**Calculated Young's modulus and density of states near the Fermi level across crystals that contain vanadium**

For 10 crystals that contain vanadium, the table gives the Young's modulus and density of states near the Fermi level that VASP yields at the r2SCAN level.

```
crystal    structure  Young's modulus (GPa)  DOS within 0.2 eV of the Fermi level (states/eV per atom)
VN           WC type                 660.72                                                       0.12
VRu             Imma                 310.12                                                       0.86
V2W      cubic Laves                 264.18                                                       0.50
VN          wurtzite                 184.26                                                       0.46
TaV2     cubic Laves                  95.71                                                       1.31
TaV2N3           R32                 618.77                                                       0.08
VCr        CsCl type                 105.74                                                       0.96
TiVN2         P4/mmm                 459.42                                                       0.65
VSe          WC type                 241.11                                                       0.86
VSi        rock salt                  75.03                                                       0.91
```

Crystals with a higher Young's modulus mostly have a lower density of states near the Fermi level. One exception involves VRu and VN (wurtzite). The Young's modulus of VRu is higher (310.12 GPa against 184.26 GPa), but its density of states near the Fermi level is higher (0.86 states/eV per atom against 0.46 states/eV per atom). Of all entries, VN (WC type) has the highest Young's modulus, at 660.72 GPa, and VSi has the lowest, at 75.03 GPa.